Calculations with r2SCAN in VASP 6.6.1 give the band gap, elastic constant C13, Debye temperature and shear modulus of 7 crystals that contain oxygen, collected in the table below.

| crystal | structure | band gap (eV) | C13 (GPa) | elastic Debye temperature (K) | shear modulus (GPa) |
|---|---|---|---|---|---|
| SrPt2O6 | P-31m | 0.00 | 64 | 305.58 | 36.6 |
| BaSnO3 | R-3 | 3.46 | 61 | 334.28 | 40.0 |
| YBi2ClO4 | P4/mmm | 1.84 | 32 | 302.82 | 41.0 |
| CaTeO4 | I4_1/a | 2.93 | 45 | 410.58 | 41.4 |
| TaPbNO2 | P4/mmm | 0.72 | 121 | 463.40 | 118.9 |
| Mg3ZnO4 | P4/mmm | 3.36 | 113 | 806.13 | 119.2 |
| BaTaNO2 | P4/mmm | 0.71 | 104 | 543.06 | 136.8 |

Looking at shear modulus alone, BaTaNO2 leads with 136.8 GPa, and SrPt2O6 trails with 36.6 GPa. Where the shear modulus is higher, the Debye temperature is mostly higher too. The tendency has exceptions, among them YBi2ClO4 and SrPt2O6. Although the shear modulus of YBi2ClO4 is higher, at 41.0 GPa against 36.6 GPa, its Debye temperature is lower: 302.82 K against 305.58 K. Although TaPbNO2 and Mg3ZnO4 share nearly the same shear modulus (118.9 GPa and 119.2 GPa), they differ clearly in Debye temperature, with 463.40 K and 806.13 K.